### Calculated band gap on the k-point mesh and maximum atomic spin moment for crystals of three elements

For this part of the report we calculated the band gap on the k-point mesh and maximum atomic spin moment of 13 crystals of three elements using r2SCAN in VASP, and the results are collected in the table. The geometries were relaxed first, using PBE+U, and then kept fixed for these calculations. A gap below 0.1 eV counts as zero. Unlike the other columns, the mean atomic mass is taken from the formula and not from the calculations.

```
crystal    structure  gap on the k-point mesh (eV)  mean atomic mass (u)  max. spin moment of an atom (μB)
Ni2As2O7        C2/m                           2.4                 34.47                               1.7
NaV2F7          Cmmm                           1.5                 25.79                               1.9
V2PtO6          Cmmm                           0.9                 43.66                               0.0
Rb2Mn6O7    P4_2/mnm                           0.7                 40.84                               4.5
Ca2V3O8         C2/m                           0.4                 27.77                               1.0
CdCo6O8       I4/mmm                           0.4                 39.60                               2.5
CoAg2F4         Pbam                           0.3                 50.10                               2.8
VFe2O5          Cmcm                           0.2                 30.33                               4.1
Sr2Ni3O5        Immm                           0.2                 43.13                               1.6
Co2Ag14O9        P-3                           0.0                 70.88                               2.7
Cr2Cd4O7    P6_3/mmc                           0.0                 51.20                               3.1
Cr2Ag4O5        Fddd                           0.0                 55.95                               2.8
CoAuO3          Cmcm                           0.0                 60.78                               2.7
```

Most of the time, the crystals whose mean atomic mass is higher are the ones whose band gap on the k-point mesh is smaller. One case that goes against this is V2PtO6 compared with VFe2O5. With a mean atomic mass of 43.66 u against 30.33 u, V2PtO6 has the higher mean atomic mass, but its band gap on the k-point mesh of 0.9 eV is larger than the 0.2 eV of VFe2O5.